## Calculated shear modulus and volume per atom of crystals that contain niobium

The shear modulus and volume per atom given here for 10 crystals that contain niobium are calculated values, obtained with PET-OMat-S in UPET.

```
crystal           shear modulus (GPa)  volume per atom (Å³)
Ta3NbN4 (C2/m)                    178                10.793
Zr2NbCN2 (Immm)                   147                11.990
Ta2NbCrP4 (Pmm2)                  106                15.188
NbCo6Mo (P-6m2)                   114                11.756
Ta3Nb5P8 (P3m1)                   120                16.110
ScNbSi2 (Pmn2_1)                   86                16.641
ZrNbIr2 (Amm2)                     74                17.523
HfNb2CrC4 (R3m)                   154                11.010
Nb3W (P4/mmm)                      20                17.642
NbAl10Co (R-3)                     54                15.509
```

- A larger volume per atom is in general accompanied by a lower shear modulus.
- One departure is seen for Ta3Nb5P8, whose volume per atom of 16.110 Å³ is larger than the 15.188 Å³ of Ta2NbCrP4, while its shear modulus of 120 GPa is higher than the 106 GPa of Ta2NbCrP4.
- Values of volume per atom extend from 10.793 Å³, calculated for Ta3NbN4, up to 17.642 Å³, calculated for Nb3W.